# Formation energy and band gap for a set of crystals that contain chlorine

This table holds 20 crystals that contain chlorine. The formation energy and band gap shown for each were calculated with PBE in CP2K 2026.2.

| crystal | structure | formation energy (eV/atom) | band gap (eV) |
|---|---|---|---|
| Li4Br3Cl | Pm-3m | -1.6675 | 5.133 |
| KCl | CsCl type | -1.9577 | 4.837 |
| K5Br2Cl3 | C2/m | -1.9952 | 4.528 |
| Li6IClO2 | P4/mmm | -1.6857 | 4.326 |
| CsSrICl2 | P4mm | -2.1876 | 4.236 |
| Sr2Cl2O | Cmmm | -2.4435 | 3.452 |
| NaAgBrCl | R3m | -1.1436 | 2.218 |
| CsPbCl3 | cubic perovskite | -1.5846 | 2.140 |
| Na2YAuCl6 | Fm-3m | -1.5110 | 1.847 |
| Ca2SbCl | P3m1 | -1.4721 | 1.421 |
| PtPbCl6 | R-3m | -0.7601 | 1.406 |
| Ni3Cu3P4Cl4 | Imm2 | -0.1706 | 0.000 |
| CsZrCl3 | P6_3/mmc | -1.7609 | 0.000 |
| Zr2Pb2N3Cl3 | Pmm2 | -0.7034 | 0.000 |
| Na4MnTe2Cl2 | I4/mmm | -1.0453 | 0.000 |
| Sr2Zr2Bi3Cl3 | Amm2 | -1.0452 | 0.000 |
| Rb2AgBiCl6 | P4/mmm | -1.3034 | 0.000 |
| Ta2PN2Cl | Pc | -0.8058 | 0.000 |
| Ga3Ni3P4Cl4 | Imm2 | -0.4119 | 0.000 |
| Zr2NCl | P-6m2 | -1.1084 | 0.000 |

If I take only the 3 crystals that contain bromine, the mean band gap is 3.960 eV. Without them it is 1.392 eV. On the whole, band gap falls as formation energy rises in this table, though not in every case. Among the exceptions I count NaAgBrCl and CsZrCl3. Here the crystal with the higher formation energy, NaAgBrCl (-1.1436 eV/atom against -1.7609 eV/atom), has the larger band gap (2.218 eV against 0.000 eV).

Whether all of these crystals can be made is not something these calculations show. Some of them exist only on paper.